**Calculated minimum direct gap and shortest interatomic distance of crystals of two elements**

Calculations with r2SCAN+rVV10 in the unnamed code gave the minimum direct gap and shortest interatomic distance of the 11 crystals of two elements in this table.

```
crystal,minimum direct gap (eV),shortest distance (Å)
SnS2 (CdI2 type),2.2,2.57
CoCl2 (CdI2 type),1.6,2.43
TiS2 (CdI2 type),0.6,2.42
WS2 (2H-MoS2 type),1.9,2.41
NiCl2 (R-3m),2.4,2.39
PtS2 (CdI2 type),1.1,2.39
GaS (P6_3/mmc),2.2,2.33
CeO2 (CdI2 type),2.7,2.26
HfO2 (CdI2 type),5.4,2.10
HfS3 (P2_1/m),1.5,2.08
Rh2O3 (tetradymite),0.9,1.98
```

In this table, minimum direct gap and shortest interatomic distance show no clear relation. The shortest interatomic distance ranges from 1.98 Å for Rh2O3 to 2.57 Å for SnS2.